For 11 films that contain oxygen, the minimum direct gap, surface energy and ionisation energy were calculated with PBEsol using Quantum ESPRESSO and are given below.

```
crystal          crystal structure    film  minimum direct gap (eV)  surface energy (J/m²)  ionisation energy (eV)
ScIn2Cu3O6(010)               C2/m   9.8 Å                     0.69                    0.9                     4.4
Y2O3(11-20)                  P-3m1   3.6 Å                     3.15                    1.3                     4.6
Sb2PClO(100)                P4/nmm   3.9 Å                     0.74                    0.2                     5.0
La2AlGaO6(100)                I4/m   5.4 Å                     3.43                    1.1                     5.8
SrHfO3(001)                   Pnma   8.6 Å                     3.63                    1.4                     5.8
LaGaO3(001)                   Pnma   8.3 Å                     2.71                    1.2                     6.0
NbAlO4(010)               P2_12_12   9.9 Å                     2.38                    1.2                     6.6
Al2O3(11-20)                   R3m   7.5 Å                     3.32                    1.7                     6.7
TiO2(001)                     Pbcn   9.8 Å                     2.60                    1.2                     7.0
BiVO4(110)                I4_1/amd  10.3 Å                     2.55                    0.5                     7.7
ZrHfO4(010)                 P2_1/c   9.7 Å                     4.11                    1.3                     7.7
```

Crystals with a larger minimum direct gap tend to have a higher surface energy as well. ZrHfO4(010) departs from this trend: its minimum direct gap of 4.11 eV exceeds the 3.32 eV of Al2O3(11-20), yet its surface energy of 1.3 J/m² is lower than the 1.7 J/m² of Al2O3(11-20). The minimum direct gap of TiO2(001), 2.60 eV, is close to that of BiVO4(110), 2.55 eV. Their surface energies, 1.2 J/m² and 0.5 J/m², are not.